## Calculated maximum atomic spin moments of crystals of space group Cmmm

Here we compare 7 crystals of space group Cmmm in terms of their maximum atomic spin moments. The values were computed with PBE, using FLEUR. The crystal structures had been relaxed beforehand with PBEsol. It should be kept in mind that the mean atomic mass follows from the formula alone and is not a computed result.

\begin{tabular}{lrr}
\hline
crystal & mean atomic mass (u) & max. spin moment of an atom (μB) \\
\hline
Fe7CoPt8 & 125.7 & 2.938 \\
TiVO4 & 27.1 & 0.828 \\
Ni5Pd2Pt & 87.7 & 0.787 \\
Fe4Co5Ni & 57.7 & 2.588 \\
MnFe2Ni9 & 57.9 & 3.192 \\
Mn2Ni9Pt & 69.4 & 3.112 \\
NbMn & 73.9 & 0.736 \\
\hline
\end{tabular}

The maximum atomic spin moment is largest for MnFe2Ni9 (3.192 μB) and smallest for NbMn (0.736 μB). No clear connection between the mean atomic mass and the maximum atomic spin moment emerges from these data. The 3 crystals that contain iron have a mean maximum atomic spin moment of 2.906 μB, the others one of 1.366 μB.